Below you will find minimum direct gaps of 10 crystals that contain zinc. The numbers come from LDA calculations run in VASP. Structural relaxation was done separately and earlier, with HSE06. The mean atomic mass column is worked out from the formula and is not an output of the calculations.

| crystal | structure | mean atomic mass (u) | minimum direct gap (eV) |
|---|---|---|---|
| Zn2HgSe3 | P1 | 94.71 | 0.5 |
| CdZnS2 | I-42d | 60.48 | 1.2 |
| Zn2GaNO2 | Cmc2_1 | 41.08 | 1.1 |
| LaZnPO | P4/nmm | 62.82 | 0.5 |
| ZnMoO4 | P2/c | 37.55 | 2.3 |
| ZnS | P6_3mc | 48.72 | 1.8 |
| ZrZnN2 | P3m1 | 46.15 | 2.6 |
| ZnAl4As4Se | R3m | 55.20 | 1.4 |
| Mg2ZnSe2S | Cmc2_1 | 50.67 | 2.2 |
| Sr2ZnCu2S2O2 | I4/mmm | 51.54 | 0.9 |

In most cases a higher mean atomic mass goes along with a smaller minimum direct gap. The trend breaks for Mg2ZnSe2S and Zn2GaNO2. With 50.67 u against 41.08 u, the mean atomic mass of Mg2ZnSe2S is higher, while its minimum direct gap of 2.2 eV is larger than the 1.1 eV of Zn2GaNO2. Although Mg2ZnSe2S and Sr2ZnCu2S2O2 nearly match in mean atomic mass, at 50.67 u and 51.54 u, they are well apart in minimum direct gap, at 2.2 eV and 0.9 eV.